Calculated basal-plane thermal expansion coefficient at 300 K and density for crystals that contain tungsten

The basal-plane thermal expansion coefficient at 300 K and density given here for 17 crystals that contain tungsten are results of PBEsol calculations carried out with VASP.

| crystal | structure | basal-plane thermal expansion coefficient at 300 K (×10⁻⁶/K) | density (g/cm³) |
|---|---|---|---|
| TaW2N3 | R32 | 6.13 | 15.91 |
| WC | WC type | 3.59 | 15.76 |
| NbW2 | I4/mmm | 4.49 | 15.71 |
| WMo | P4/nmm | 4.90 | 14.96 |
| WMo3 | P4/mmm | 5.13 | 12.68 |
| WP | WC type | 5.00 | 12.49 |
| WMoC2 | P-3m1 | 5.86 | 12.20 |
| WSi | WC type | 0.92 | 11.98 |
| VWN2 | P-6m2 | 4.84 | 11.76 |
| WSiGe | I4mm | 6.60 | 11.14 |
| WSi2 | P6_222 | 7.94 | 9.97 |
| WSi2 | I4/mmm | 5.88 | 9.93 |
| WMoSi4 | P4/mmm | 6.22 | 8.14 |
| NbWSi4 | P4/mmm | 6.70 | 7.76 |
| VWSi4 | P4/mmm | 6.93 | 7.42 |
| Ba2CaWO6 | I4/m | 16.86 | 6.76 |
| Al5W | P6_322 | 10.23 | 5.82 |

The largest basal-plane thermal expansion coefficient at 300 K in the table is found for Ba2CaWO6 (16.86 ×10⁻⁶/K), the smallest for WSi (0.92 ×10⁻⁶/K). A tendency is seen for the density to be lower in crystals whose basal-plane thermal expansion coefficient at 300 K is larger. This does not hold for TaW2N3 and WSi. The basal-plane thermal expansion coefficient at 300 K of TaW2N3 is larger, 6.13 ×10⁻⁶/K against 0.92 ×10⁻⁶/K, while its density is higher, 15.91 g/cm³ against 11.98 g/cm³. The basal-plane thermal expansion coefficient at 300 K of TaW2N3 (6.13 ×10⁻⁶/K) is close to that of WMoSi4 (6.22 ×10⁻⁶/K), while the density differs markedly: 15.91 g/cm³ against 8.14 g/cm³.